**Computed bulk modulus, elastic constant C13, elastic constant C44 and minimum direct gap across crystals of two elements**

Here you will find 6 crystals of two elements with their bulk modulus, elastic constant C13, elastic constant C44 and minimum direct gap, each value calculated using PBE as implemented in GPAW 26.7.0.

| crystal | bulk modulus (GPa) | C13 (GPa) | C44 (GPa) | minimum direct gap (eV) |
|---|---|---|---|---|
| ZnCl2 (I-42d) | 7.8 | 8.43 | 8.7 | 4.081 |
| TlSe (I4/mcm) | 21.4 | 11.41 | 5.9 | 0.683 |
| Si3Sn (R3m) | 68.8 | 31.22 | 41.9 | 0.277 |
| ZnS (P6_3mc) | 70.5 | 39.76 | 28.3 | 2.044 |
| SiGe (I-4m2) | 75.0 | 47.16 | 65.3 | 0.578 |
| Si7Ge (P-4m2) | 85.4 | 54.44 | 71.9 | 0.690 |

The elastic constant C44 spans a range from 5.9 GPa for TlSe up to 71.9 GPa for Si7Ge, which mark the lowest and highest values in the set. As a rough rule in this set, the higher the elastic constant C13, the higher the elastic constant C44, with some pairs breaking the pattern. The trend does not hold for TlSe compared with ZnCl2. Although TlSe has the higher elastic constant C13, 11.41 GPa against 8.43 GPa, its elastic constant C44 of 5.9 GPa is lower than the 8.7 GPa of ZnCl2. The 3 crystals that contain silicon have a mean elastic constant C44 of 59.7 GPa. The others average 14.3 GPa.